A survey of band gaps in crystals that contain cadmium

Calculations with PBE+D3 in CP2K 2026.2 supplied the band gaps for the 12 crystals that contain cadmium listed here. Relaxation of the crystal structures preceded these calculations and was carried out with PBE. The mean atomic mass is included for reference. It depends only on the formula and not on any calculation.

| crystal | structure | mean atomic mass (u) | band gap (eV) |
|---|---|---|---|
| CdSnO3 | R-3 | 55.8 | 0.925 |
| CdSnSbP | R3m | 96.0 | 0.000 |
| CdS | wurtzite | 72.2 | 1.095 |
| Zn2CdS3 | R3 | 56.6 | 1.539 |
| RbKCd2Cl6 | P4/mmm | 56.2 | 1.765 |
| Cd5Te2Se2S | R3m | 100.7 | 0.000 |
| Zn3CdSe4 | Pmm2 | 78.1 | 0.849 |
| Mg10ZnCdO12 | P-1 | 25.5 | 2.912 |
| Cd3CuO4 | C2/m | 58.1 | 0.000 |
| Cd5SeS4 | R3m | 76.9 | 0.658 |
| Ba3Cd2As4 | C2/m | 104.1 | 0.000 |
| CdSnO3 | C2/m | 55.8 | 0.276 |

- Although their mean atomic masses are almost equal (56.2 u for RbKCd2Cl6, 55.8 u for CdSnO3 (C2/m)), the two differ markedly in band gap, at 1.765 eV and 0.276 eV.
- Broadly speaking, mean atomic mass and band gap move in opposite directions in this table.
- One departure from the rule concerns CdS and CdSnO3 (C2/m). Although CdS has the higher mean atomic mass (72.2 u, compared with 55.8 u), its band gap of 1.095 eV is larger than the 0.276 eV of CdSnO3 (C2/m).
- A mean band gap of 1.767 eV is found for the 3 entries that contain zinc, compared with 0.524 eV for the rest.